### Films that contain iodine: electron affinity, ionisation energy and minimum direct gap

For this exercise I calculated the electron affinity, ionisation energy and minimum direct gap of 7 films that contain iodine with PBE0@PBE, running GPAW, and collected the results in the table below. I took crystal structures that had already been relaxed with r2SCAN.

| crystal | crystal structure | film | electron affinity (eV) | ionisation energy (eV) | minimum direct gap (eV) |
|---|---|---|---|---|---|
| NaIO4(001) | I4_1/a | 8.8 Å | 4.77 | 10.0 | 5.2 |
| Cs2TeI6(111) | Fm-3m | 6.7 Å | 3.58 | 6.6 | 3.2 |
| BiSI(010) | Pnma | 6.3 Å | 3.49 | 6.6 | 3.1 |
| InI(100) | Cmcm | 4.7 Å | 2.77 | 6.1 | 3.4 |
| CsBaI3(010) | Pnma | 5.2 Å | 1.73 | 7.5 | 5.8 |
| Ca2PI(11-20) | R-3m | 17.2 Å | 1.66 | 4.7 | 3.0 |
| Li3ICl2(110) | I4/mmm | 8.2 Å | 1.01 | 7.6 | 6.6 |

No crystal in the table has an ionisation energy above that of NaIO4(001) (10.0 eV) or below that of Ca2PI(11-20) (4.7 eV). A higher ionisation energy tends to come with a larger minimum direct gap here, although the pattern is not strict. Among the exceptions I count BiSI(010) and InI(100). Here the crystal with the higher ionisation energy, BiSI(010) (6.6 eV against 6.1 eV), has the smaller minimum direct gap (3.1 eV against 3.4 eV).